## Results for crystals with the rock-salt structure: elastic constant C44, maximum zone-centre phonon frequency without LO shift, lattice parameter a and density of states near the Fermi level

Using GPAW at the WC level, we obtain the elastic constant C44, maximum zone-centre phonon frequency without LO shift, lattice parameter a and density of states near the Fermi level of 6 crystals with the rock-salt structure, listed in the table.

<table>
<tr><th>crystal</th><th>C44 (GPa)</th><th>max. phonon at Γ, no LO shift (cm⁻¹)</th><th>a (Å)</th><th>DOS within 0.2 eV of the Fermi level (states/eV per atom)</th></tr>
<tr><td>TaC</td><td>180.4</td><td>555</td><td>4.45</td><td>0.317</td></tr>
<tr><td>ScN</td><td>172.3</td><td>311</td><td>4.47</td><td>0.028</td></tr>
<tr><td>InN</td><td>124.4</td><td>274</td><td>4.65</td><td>0.021</td></tr>
<tr><td>CdO</td><td>46.9</td><td>257</td><td>4.69</td><td>0.240</td></tr>
<tr><td>LaS</td><td>22.7</td><td>267</td><td>5.81</td><td>0.554</td></tr>
<tr><td>LaTe</td><td>8.4</td><td>156</td><td>6.40</td><td>0.684</td></tr>
</table>

The order by lattice parameter a is the exact reverse of the order by elastic constant C44 for every crystal in the table. InN and CdO have nearly the same lattice parameter a (4.65 Å and 4.69 Å), but clearly different values of the elastic constant C44 (124.4 GPa and 46.9 GPa). Among the crystals, TaC reaches the highest elastic constant C44 with 180.4 GPa, while LaTe shows the lowest elastic constant C44 with 8.4 GPa.